Listed in the table are the density and mean nearest-neighbour distance of 12 crystals of space group P3m1, computed with optB88-vdW using the VASP code. The column with the mean atomic mass follows from the formula alone, not from the calculations.

```
crystal     mean atomic mass (u)  density (g/cm³)  mean nearest-neighbour distance (Å)
MoSi2C3                       31             4.59                                1.918
Si4GeC                        33             3.08                                2.197
YScGaN3                       41             5.71                                2.259
Si3Sn                         51             3.50                                2.439
MoSnSeS3                      65             4.97                                2.542
ZrHfSO                        79             8.90                                2.441
Hf2SeS3                       89             6.38                                2.594
Ti2Ta                         92             8.86                                2.744
TiIn2Ag                       96             7.50                                2.955
ZnHgSe2                      106             6.54                                2.552
GeBi3SbSe7                   115             6.78                                2.887
InAuSe2                      117             6.71                                2.617
```

- As a rule, though not without exceptions, the crystals whose mean nearest-neighbour distance is larger also have a higher density.
- InAuSe2 and ZrHfSO are an example that does not fit. Although the mean nearest-neighbour distance of InAuSe2 is larger (2.617 Å, versus 2.441 Å for ZrHfSO), its density is lower (6.71 g/cm³, versus 8.90 g/cm³).
- The 3 crystals that contain silicon have a mean density of 3.72 g/cm³, while the rest average 6.93 g/cm³.
- Compare Si3Sn and ZrHfSO. Their mean nearest-neighbour distance is very similar, 2.439 Å against 2.441 Å, while the density is 3.50 g/cm³ for Si3Sn and 8.90 g/cm³ for ZrHfSO.

It should be kept in mind that these calculations cannot show whether each crystal can be made. Some exist only on paper.